**Properties of films that contain sulfur: work function and density of states near the Fermi level**

For 11 films that contain sulfur, the work function and density of states near the Fermi level were computed with r2SCAN using GPAW 26.7.0, and the results are given in the table. The calculations start from structures previously relaxed with PBEsol.

| crystal | crystal structure | film | work function (eV) | DOS within 0.2 eV of the Fermi level (states/eV per atom) |
|---|---|---|---|---|
| AuS(10-10) | – | 10 Å, S at the surface | 5.78 | 0.67 |
| ScS(001) | rock salt | 12.9 Å | 2.70 | 0.49 |
| NiS2(001) | Pa-3 | 11.0 Å | 5.00 | 0.64 |
| Al2CS(11-20) | R3m | 8.5 Å | 4.03 | 0.23 |
| Pd3Te4S2(10-10) | – | 10 Å, S at the surface | 5.55 | 0.37 |
| LiTiS2(10-10) | P-3m1 | 11.7 Å | 4.56 | 0.35 |
| CuAsS(010) | Pnma | 7.5 Å | 5.18 | 0.27 |
| TiVS2(010) | – | 12 Å, Ti at the surface | 3.01 | 0.57 |
| CoSbS(100) | Pmn2_1 | 7.2 Å | 4.89 | 0.56 |
| HfTiV2S4(010) | – | 12 Å, Hf at the surface | 3.68 | 0.61 |
| TlNi2S2(101) | I4/mmm | 7.1 Å | 4.86 | 0.86 |

Of the crystals listed, TlNi2S2(101) has the highest density of states near the Fermi level, at 0.86 states/eV per atom, and Al2CS(11-20) has the lowest, at 0.23 states/eV per atom. Knowing the work function of a crystal in this table gives little indication of its density of states near the Fermi level.